## Volume per atom, band gap and effective hole mass of crystals that contain tellurium

The table lists the volume per atom, band gap and effective hole mass of 8 crystals that contain tellurium. All values were calculated with LDA in CP2K 2026.2. Not every crystal here has been made. These calculations cannot tell which ones can be. Some are known only from calculations.

```
crystal	volume per atom (Å³)	band gap (eV)	hole mass (mₑ)
CdTe (wurtzite)	33.57	0.7	0.156
AlGaAg2Te4 (I-4)	29.37	0.7	0.159
ZnCd3Te4 (Cm)	31.92	0.7	0.175
Zn6Te4SeS (P-4m2)	24.84	1.1	0.196
Ga8Te2Se3S3 (P3m1)	23.82	0.5	0.250
Mg6CdTe4Se3 (R3m)	29.98	1.1	0.342
Mg6CdTe5Se2 (R3m)	31.02	1.2	0.349
Mg4TeS3 (Amm2)	24.85	1.4	0.446
```

Crystals with a larger effective hole mass mostly have a larger band gap as well. Compare Ga8Te2Se3S3 with CdTe. Ga8Te2Se3S3 has an effective hole mass of 0.250 mₑ, CdTe one of 0.156 mₑ. Still, Ga8Te2Se3S3 has a smaller band gap, with 0.5 eV against 0.7 eV. Split the table into two groups. The 3 crystals that contain magnesium have a mean band gap of 1.2 eV. The rest have a mean of 0.7 eV. Mg4TeS3 has the largest band gap, with 1.4 eV. Ga8Te2Se3S3 has the smallest, with 0.5 eV.